**Results for crystals of space group R-3m that contain iodine: minimum direct gap and mean nearest-neighbour distance**

This step of the workflow collects the minimum direct gap and mean nearest-neighbour distance of 10 crystals of space group R-3m that contain iodine, each calculated with r2SCAN using VASP.

```
crystal  minimum direct gap (eV)  mean nearest-neighbour distance (Å)
Ba2PI                       1.56                                3.335
KNaI2                       4.45                                3.333
Ca2PI                       2.25                                2.991
NaCuI2                      2.00                                2.974
Sr2IN                       2.26                                2.865
CsICl2                      2.81                                2.833
RbICl2                      2.71                                2.810
Ga4I7                       1.10                                2.787
KICl2                       2.71                                2.781
Li4IN                       2.46                                2.159
```

At 4.45 eV, the minimum direct gap of KNaI2 is the largest in this set, while Ga4I7 has the smallest minimum direct gap, 1.10 eV. Knowing the minimum direct gap of a crystal in this set says little about its mean nearest-neighbour distance.